Listed: 10 crystals of space group R-3m that contain selenium, with their band gap, density and lattice parameter a from HSE06+D3 calculations in VASP. No calculation is needed for the mean atomic mass, which follows from the formula.

| crystal | band gap (eV) | mean atomic mass (u) | density (g/cm³) | a (Å) |
|---|---|---|---|---|
| Bi2Te2Se | 0.644 | 150 | 7.7 | 4.290 |
| MgSc2Se4 | 2.385 | 61 | 3.7 | 4.139 |
| Sb2TeSe2 | 0.816 | 106 | 6.1 | 4.090 |
| As2Te2Se | 0.798 | 97 | 6.2 | 3.923 |
| MgGa2Se4 | 1.317 | 69 | 4.7 | 3.886 |
| MgAl2Se4 | 2.155 | 56 | 3.9 | 3.867 |
| ZrSe2 | 0.945 | 83 | 5.2 | 3.776 |
| P2Te2Se | 0.538 | 79 | 5.6 | 3.776 |
| GaSe | 1.760 | 74 | 4.9 | 3.772 |
| HfSe2 | 1.057 | 112 | 7.1 | 3.737 |

Range of the lattice parameter a: from 3.737 Å for HfSe2 to 4.290 Å for Bi2Te2Se. The band gap does not follow the lattice parameter a in any clear way. Though MgGa2Se4 and MgAl2Se4 differ little in lattice parameter a (3.886 Å against 3.867 Å), their band gaps differ clearly (1.317 eV against 2.155 eV).